The table lists the calculated mean nearest-neighbour distance, longitudinal speed of sound, shear modulus and Poisson's ratio of 11 crystals that contain molybdenum, obtained at the MACE-MPA-0 level with MACE.

\begin{tabular}{lrrrr}
\hline
crystal & mean nearest-neighbour distance (Å) & longitudinal speed of sound (km/s) & shear modulus (GPa) & Poisson's ratio \\
\hline
NbMo (P4/mmm) & 2.7859 & 6.0 & 60.9 & 0.39 \\
TaMo (CsCl type) & 2.7992 & 5.2 & 77.4 & 0.37 \\
NiMo3 (P2/m) & 2.6316 & 5.9 & 70.9 & 0.37 \\
NbCo4Mo (C2/m) & 2.5350 & 5.5 & 65.5 & 0.35 \\
Sr2TiMoS6 (I4/m) & 2.5395 & 5.2 & 27.1 & 0.33 \\
WMo3 (C2/m) & 2.7321 & 6.3 & 122.2 & 0.33 \\
CrMoN2 (R-3m) & 2.1056 & 6.7 & 87.9 & 0.32 \\
Hf2Mo2CN3 (P3m1) & 2.2238 & 6.1 & 111.4 & 0.31 \\
VMo2N3 (Cmc2\_1) & 2.1212 & 8.2 & 155.9 & 0.30 \\
CrW3Mo2N6 (C2/m) & 2.1323 & 7.3 & 188.9 & 0.30 \\
TaCo8NiMo2 (Pmm2) & 2.5295 & 6.1 & 122.9 & 0.27 \\
\hline
\end{tabular}

The Poisson's ratio and the mean nearest-neighbour distance tended to go up together in this table. A counterexample came from CrMoN2 and TaCo8NiMo2: with 0.32 the Poisson's ratio of CrMoN2 was higher than the 0.27 of TaCo8NiMo2, but its mean nearest-neighbour distance of 2.1056 Å was smaller than 2.5295 Å. No crystal in the table exceeded the mean nearest-neighbour distance of TaMo, which came to 2.7992 Å, and none fell below the 2.1056 Å of CrMoN2.